**Band gap, volume per atom and formation energy of crystals of space group F-43m**

For 7 crystals of space group F-43m, the band gap, volume per atom and formation energy were calculated with optB88-vdW in SIESTA, and the results are collected below.

| crystal | band gap (eV) | volume per atom (Å³) | formation energy (eV/atom) |
|---|---|---|---|
| Na4WMoO8 | 4.2 | 13.676 | -2.4181 |
| NiAgAu2 | 0.0 | 16.136 | 0.1711 |
| Zn2SeS | 1.5 | 21.543 | -0.8852 |
| LiLu4AlS8 | 1.1 | 22.813 | -2.0636 |
| LiLu4GaS8 | 0.3 | 23.067 | -1.9680 |
| ZrSiO4 | 5.0 | 23.905 | -3.0675 |
| LiLu4InS8 | 0.5 | 24.035 | -1.9773 |

At 0.1711 eV/atom, the formation energy of NiAgAu2 is the highest in the table. At the other end stands ZrSiO4, whose formation energy of -3.0675 eV/atom is the lowest. On the whole, the band gap is smaller where the formation energy is higher, although the rule is not strict. One exception is Zn2SeS, which has a higher formation energy than LiLu4InS8 (-0.8852 eV/atom against -1.9773 eV/atom) but a larger band gap (1.5 eV against 0.5 eV). The series LiLu4AlS8 -2.0636 eV/atom, LiLu4GaS8 -1.9680 eV/atom, LiLu4InS8 -1.9773 eV/atom changes only one element, each time for the next one down the group, but the formation energy goes up at some steps and down at others.